## Lattice parameter c, band gap and mean nearest-neighbour distance of crystals with the rutile structure

The following 8 crystals with the rutile structure are listed with their lattice parameter c, band gap and mean nearest-neighbour distance, as calculated in the unnamed plane-wave code with r2SCAN+D3(BJ)-ATM.

```
crystal	c (Å)	band gap (eV)	mean nearest-neighbour distance (Å)
SiO2	2.666	6.6	1.76
HfO2	3.217	4.5	2.08
MgH2	2.987	4.4	1.92
GeO2	2.868	2.6	1.88
SnO2	3.198	1.8	2.05
RuO2	3.104	0.0	1.93
IrO2	3.159	0.0	1.96
VO2	2.826	0.0	1.91
```

HfO2 has the largest lattice parameter c in the table (3.217 Å), SiO2 the smallest (2.666 Å). As a tendency, mean nearest-neighbour distance is larger in crystals whose lattice parameter c is larger.

The tendency does not hold for GeO2 and VO2. Although the lattice parameter c of GeO2 (2.868 Å) is larger than that of VO2 (2.826 Å), its mean nearest-neighbour distance (1.88 Å) is smaller than that of VO2 (1.91 Å). The series SiO2 2.666 Å, GeO2 2.868 Å, SnO2 3.198 Å replaces one element by the next below it in its group. The lattice parameter c rises at each step.